Table of lattice parameter c, minimum optical phonon frequency and lattice parameter b across crystals of space group Fddd

For 15 crystals of space group Fddd we calculated the lattice parameter c, minimum optical phonon frequency and lattice parameter b with PBEsol, using the unnamed code. The results are collected in the table below.

```
crystal,c (Å),min. optical phonon at Γ (cm⁻¹),b (Å)
WSi2,8.9056,160,7.8807
VSi2,8.3571,202,7.9291
Si2Ge,9.1651,-83,7.9497
Al2Ru,8.7700,133,7.9756
Ga2Ru,8.6666,79,8.1390
TiSi2,8.4960,189,8.1821
NbSi2,8.6531,190,8.3836
TaSi2,8.6341,145,8.3957
InOF,10.2297,-39,8.4083
HfSi2,8.8377,128,8.5294
ZrSi2,8.9202,170,8.6043
In2Ru,9.4628,42,8.7871
ThOs2B2,10.0747,55,9.0228
Li2SO4,10.8463,-125,9.2502
Na2SO4,12.3229,82,9.8044
```

The minimum optical phonon frequency spans a range from -125 cm⁻¹ for Li2SO4 up to 202 cm⁻¹ for VSi2. Sorting by lattice parameter c and by minimum optical phonon frequency gives broadly opposite orders, since crystals with a larger lattice parameter c tend to have a lower minimum optical phonon frequency. When Na2SO4 and Si2Ge are compared, the tendency is reversed: Na2SO4 has the larger lattice parameter c, 12.3229 Å against 9.1651 Å, yet its minimum optical phonon frequency is higher, 82 cm⁻¹ against -83 cm⁻¹. A clean group trend appears in TiSi2 189 cm⁻¹, ZrSi2 170 cm⁻¹, HfSi2 128 cm⁻¹: as one element moves down its group, the minimum optical phonon frequency falls step by step. Negative entries in the frequency table are the usual shorthand for imaginary phonon frequencies. Any structure that shows one is not stable in this form.